## Band gap and surface energy computed for films with (11-20) faces

Values of band gap and surface energy for 7 films with (11-20) faces follow. They were calculated with PBE in GPAW 26.7.0.

```
crystal          crystal structure   film  band gap (eV)  surface energy (J/m²)
YInP2(11-20)                  R-3m  4.0 Å          1.122                    0.6
CsNaCl2(11-20)                R-3m  8.9 Å          4.444                    0.1
ZnHgSe2(11-20)                P3m1  6.3 Å          1.482                    0.2
CoAg(11-20)                   R-3m  8.1 Å          0.000                    1.1
HfSiC2(11-20)               P6_3mc  5.0 Å          0.000                    1.6
AlGaSbAs(11-20)                R3m  6.4 Å          0.189                    0.5
TiAs(11-20)               P6_3/mmc  3.6 Å          0.000                    0.9
```

In most cases a crystal with a larger band gap has a lower surface energy. Compared with AlGaSbAs(11-20), YInP2(11-20) has the larger band gap (1.122 eV against 0.189 eV), yet its surface energy of 0.6 J/m² is higher than the 0.5 J/m² of AlGaSbAs(11-20). The highest surface energy belongs to HfSiC2(11-20), at 1.6 J/m². The lowest surface energy belongs to CsNaCl2(11-20), at 0.1 J/m².